# Values of volume per atom, formation energy and minimum optical phonon frequency in crystals that contain sulfur

For 9 crystals that contain sulfur, we calculated the volume per atom, formation energy and minimum optical phonon frequency with PBE, using VASP. The results are collected in the table below.

| crystal | structure | volume per atom (Å³) | formation energy (eV/atom) | min. optical phonon at Γ (cm⁻¹) |
|---|---|---|---|---|
| CuAu2TeS3I | Cm | 28.8 | -0.0046 | 11.62 |
| Sn3SeS2 | P-3m1 | 25.9 | -0.4107 | -46.35 |
| Zn2Hg2SeS3 | Pm | 24.3 | -0.4079 | 10.36 |
| BeCd2Se2S | Imm2 | 23.7 | -0.6424 | 43.15 |
| Cd3Se2S | P-3m1 | 22.7 | -0.4761 | -29.06 |
| Cd3SeS2 | P-3m1 | 21.7 | -0.4838 | 38.44 |
| Cu3AsSe2S2 | Cmm2 | 20.5 | -0.0118 | -50.22 |
| Zr2HfS6 | P-3m1 | 20.3 | -1.2542 | 50.42 |
| Cu2H2SO | Pm | 11.9 | -0.2900 | -72.72 |

On the whole, the formation energy falls as the minimum optical phonon frequency rises. One departure concerns CuAu2TeS3I and Sn3SeS2. With 11.62 cm⁻¹, CuAu2TeS3I has a higher minimum optical phonon frequency than Sn3SeS2 with -46.35 cm⁻¹, but its formation energy is higher: -0.0046 eV/atom compared with -0.4107 eV/atom.

A negative number among the phonon frequencies in the table marks an imaginary frequency, and thus a structure that is not stable in this form. Not all of these crystals are necessarily accessible in practice, since calculations of this kind cannot show whether they can be made, and some exist only on paper.